## Results for crystals that contain fluorine: density, mean nearest-neighbour distance and band gap

The density, mean nearest-neighbour distance and band gap of 13 crystals that contain fluorine were computed with GPAW, using PBEsol+D3(BJ), and are shown in the following table. The mean atomic mass in the table is not a result of the calculations. It follows directly from the formula.

\begin{tabular}{lrrrrr}
\hline
crystal & structure & density (g/cm³) & mean atomic mass (u) & mean nearest-neighbour distance (Å) & band gap (eV) \\
\hline
AgF & rock salt & 7.446 & 63.43 & 2.4185 & 0.000 \\
InHF2 & P4/mmm & 3.971 & 38.46 & 1.9624 & 0.923 \\
HgF2 & fluorite & 9.425 & 79.53 & 2.3900 & 0.944 \\
KCdF3 & cubic perovskite & 4.206 & 41.70 & 2.3552 & 2.894 \\
RbCdF3 & cubic perovskite & 5.059 & 50.97 & 2.3679 & 3.002 \\
NaBiF6 & R-3 & 4.749 & 43.24 & 2.0435 & 3.218 \\
BaIF & P4/nmm & 5.852 & 94.41 & 2.9377 & 3.644 \\
NaInF4 & R-3m & 4.755 & 35.63 & 2.1658 & 4.238 \\
BaClF & P4/nmm & 4.822 & 63.93 & 2.7846 & 5.175 \\
CsRbNa2Be2F8 & P3 & 3.113 & 31.03 & 1.8433 & 6.348 \\
KF & rock salt & 2.704 & 29.05 & 2.6128 & 6.393 \\
NaHF2 & R-3m & 2.215 & 15.50 & 1.4275 & 6.997 \\
MgF2 & rutile & 3.210 & 20.77 & 1.9716 & 7.023 \\
\hline
\end{tabular}

- The band gap ranges from 0.000 eV for AgF to 7.023 eV for MgF2.
- On the whole, a larger band gap goes together with a lower density in this table.
- The tendency does not hold for BaIF and InHF2. With 3.644 eV against 0.923 eV, BaIF has the larger band gap, but with 5.852 g/cm³ against 3.971 g/cm³, its density is higher.
- BaClF and KCdF3 form a further exception. Of the two, BaClF has the larger band gap, 5.175 eV versus 2.894 eV for KCdF3. Its density, however, is higher: 4.822 g/cm³ for BaClF and 4.206 g/cm³ for KCdF3.